**Distance to the site's neighbours and density of states near the Fermi level across a set of iron-doped crystals**

For 8 iron-doped crystals, the table gives the distance to the site's neighbours and density of states near the Fermi level obtained from r2SCAN calculations in the unnamed code.

```
crystal   crystal structure                                                                defect  mean distance to neighbours (Å)  DOS within 0.4 eV of the Fermi level (states/eV per atom)
ZrNi2Si2             I4/mmm                                            Fe-doped, cell of 25 atoms                            2.248                                                      0.565
La2Al7Cu               P4mm                                            Fe-doped, cell of 40 atoms                            2.384                                                      0.346
AlCo2Si2              P-3m1                                            Fe-doped, cell of 45 atoms                            2.444                                                      0.366
NiPdSi2              Pmn2_1                                            Fe-doped, cell of 32 atoms                            2.493                                                      0.271
V15Ru                 Pm-3m                                            Fe-doped, cell of 32 atoms                            2.530                                                      1.308
AlNi                   R-3m  Fe-doped, +1.6% biaxial strain in the (0001) plane, cell of 32 atoms                            2.650                                                      0.465
Rh                      fcc                                            Fe-doped, cell of 27 atoms                            2.665                                                      1.305
AuSn              NiAs type                                            Fe-doped, cell of 32 atoms                            2.760                                                      0.336
```

The distance to the site's neighbours gives no clear indication of the density of states near the Fermi level here. Nearly equal in distance to the site's neighbours, at 2.650 Å and 2.665 Å, Fe-doped AlNi and Fe-doped Rh still differ clearly in density of states near the Fermi level, at 0.465 states/eV per atom and 1.305 states/eV per atom.